Calculated density of states near the Fermi level and Fermi velocity for crystals with the zinc-blende structure

We calculated density of states near the Fermi level and Fermi velocity for 7 crystals with the zinc-blende structure with WC, using FLEUR MaX-R8.1, and put the results in the table below. Before any of this, the crystal structures were relaxed using PBE.

```
crystal	DOS within 0.2 eV of the Fermi level (states/eV per atom)	mean Fermi velocity (×10⁵ m/s)
NdO	5.8	0.2
NbP	1.1	2.9
PdSb	0.8	7.8
NbN	0.7	3.7
LuS	0.5	5.9
NbC	0.5	5.3
GePb	0.2	8.1
```

The range of density of states near the Fermi level runs from 0.2 states/eV per atom for GePb up to 5.8 states/eV per atom for NdO. Crystals with a higher Fermi velocity mostly have a lower density of states near the Fermi level. PdSb and NbC don't follow the trend. The Fermi velocity of PdSb is 7.8 ×10⁵ m/s, that of NbC 5.3 ×10⁵ m/s, yet PdSb has the higher density of states near the Fermi level: 0.8 states/eV per atom against 0.5 states/eV per atom.